Each of the 18 films that contain titanium in the table has been treated with PET-OMAD-S in UPET, and the mean nearest-neighbour distance and surface energy given there are the results of these calculations.

```
crystal,crystal structure,film,mean nearest-neighbour distance (Å),surface energy (J/m²)
TiAsTe(100),Immm,5.3 Å,2.6282,1.01
TiTaSi2Ge2(100),C2,8.5 Å,2.5597,1.84
TiAl4(11-20),R-3m,7.3 Å,2.7447,1.38
TiS(10-10),NiAs type,11.1 Å,2.3920,1.08
HfTiSi2(010),Pmn2_1,19.9 Å,2.5039,2.55
Ti2N(100),rutile,4.9 Å,2.0055,2.41
TiCoMo(010),Ima2,11.7 Å,2.4346,2.68
TiSiGe(010),Fdd2,8.6 Å,2.5269,1.84
Ti2NbN3(001),I4/mmm,12.9 Å,2.0875,1.32
MgTiAu2Ge2(11-20),R3m,8.6 Å,2.6011,1.25
Ti3Nb(100),I4/mmm,3.9 Å,2.5965,1.57
HfTiO4(100),C2/m,10.1 Å,1.9361,1.04
TiSiO4(010),Cmmm,15.7 Å,1.8156,1.16
TiW3(010),Cmmm,4.5 Å,2.5964,2.95
ZrTi2C(11-20),P6_3/mmc,6.1 Å,2.2562,2.39
ZrTiSi2(010),Pmc2_1,5.1 Å,2.5073,2.30
TiSi(010),Pnma,7.2 Å,2.4500,2.15
Hf2TiN3(100),P2_1/m,5.4 Å,2.0115,2.88
```

The largest mean nearest-neighbour distance in the table, 2.7447 Å, belongs to TiAl4(11-20), whereas TiSiO4(010) has the smallest, 1.8156 Å. Ordering the crystals by surface energy does not bring any clear order into their values of mean nearest-neighbour distance.